For 15 crystals that contain carbon I calculated the densities of states near the Fermi level with r2SCAN, using VASP, and collected the results below. These runs start from structures that PBEsol had already relaxed. No calculation is behind the mean atomic mass. It is read off the formula.

```
crystal            DOS within 0.2 eV of the Fermi level (states/eV per atom)  mean atomic mass (u)
SiGe5C2 (R3m)                                                           0.09                 51.91
VCrB7C (Pm)                                                             0.11                 19.06
GePb4C3 (Amm2)                                                          0.17                117.18
Zr2CS (P6_3/mmc)                                                        0.19                 56.63
GeSn4C3 (P3m1)                                                          0.25                 72.94
Zr2HfCN2 (P-3m1)                                                        0.27                 66.83
La2CCl (R-3m)                                                           0.37                 81.32
CoAuC4 (R-3m)                                                           0.38                 50.66
HfCrCN (P3m1)                                                           0.39                 64.13
ErZrC4 (Pmmm)                                                           0.45                 51.09
Ti4Cr2CN (P-3m1)                                                        0.48                 40.18
Ca3TaAs2C (P-6m2)                                                       0.52                 66.15
Ta3W2Si2C3 (R3m)                                                        0.60                100.27
TaVCN (Pmm2)                                                            0.69                 64.48
TaVSiC (R3m)                                                            0.88                 68.00
```

I don't see any clear relation between mean atomic mass and density of states near the Fermi level in this table. The highest density of states near the Fermi level belongs to TaVSiC (0.88 states/eV per atom), the lowest to SiGe5C2 (0.09 states/eV per atom). The 4 crystals that contain tantalum have a mean density of states near the Fermi level of 0.67 states/eV per atom, the others one of 0.29 states/eV per atom.